**Calculated distance to the site's neighbours and change in volume per atom of point defects in crystals that contain sulfur**

Each of the 11 point defects in crystals that contain sulfur in the table was calculated with MACE-MPA-0+D3(BJ) in MACE, and the columns give the resulting distance to the site's neighbours and change in volume per atom.

```
crystal,crystal structure,defect,mean distance to neighbours (Å),change in volume (%)
Mg3FeS8,R-3,6.25% N,1.700,-2.9
WMoSe2S2,P3m1,"N-doped, cell of 24 atoms",1.999,-1.6
Sn2SeS3,P3m1,"Ge-doped, cell of 24 atoms",2.529,-1.0
Zn6SeS5,P3m1,"Al-doped, cell of 36 atoms",2.279,-0.3
Sb2S3,Pnma,"Sn-doped, cell of 40 atoms",2.693,-0.1
Zn8SeS7,P3m1,4.76% Cl,2.561,0.4
TiSnS4,P-3m1,"Ta-doped, cell of 24 atoms",2.472,0.4
CdS,zinc blende,3.7% I,2.962,1.3
Zn2GaCuS4,I-42m,6.25% Br,2.645,1.5
WMoSe3S,P3m1,"In-doped, cell of 24 atoms",2.655,2.3
Mg3SeS2,P-3m1,"Te-doped, cell of 24 atoms",2.759,2.4
```

Where the distance to the site's neighbours is larger, the change in volume per atom is usually larger too. The tendency does not hold for Sn-doped Sb2S3 and Zn2GaCuS4 with 6.25% Br. With 2.693 Å against 2.645 Å, Sn-doped Sb2S3 leads in distance to the site's neighbours, while its change in volume per atom of -0.1 % is smaller than the 1.5 % of Zn2GaCuS4 with 6.25% Br. In distance to the site's neighbours, Sn-doped Sb2S3 and In-doped WMoSe3S are close, at 2.693 Å and 2.655 Å, yet in change in volume per atom they are well apart, at -0.1 % and 2.3 %.